## Worked example: formation energies of crystals of two elements

For this exercise we calculated the formation energies of 10 crystals of two elements with RPA@r2SCAN, using VASP, and collected the results in the table. Before the calculations, all structures were relaxed with a different method, r2SCAN. The column with the mean atomic mass comes straight from the formula, not from the calculations.

| crystal | structure | mean atomic mass (u) | formation energy (eV/atom) |
|---|---|---|---|
| PtBi | NiAs type | 202 | −0.2762 |
| NbRe | Cmmm | 140 | −0.1839 |
| VW | Fd-3m | 117 | −0.0650 |
| TaS | NiAs type | 107 | −0.8992 |
| RhRu | WC type | 102 | 0.0109 |
| Ni4W | I4/m | 84 | −0.0292 |
| BaSi2 | CdI2 type | 64 | −0.3900 |
| NiCu3 | Cmmm | 62 | 0.0040 |
| NiB | Cmcm | 35 | −0.1781 |
| SeO3 | R-3c | 32 | −0.2309 |

No crystal in the table exceeds RhRu in formation energy (0.0109 eV/atom), and none falls below TaS (−0.8992 eV/atom). For these crystals, the formation energy and the mean atomic mass appear to vary independently of each other.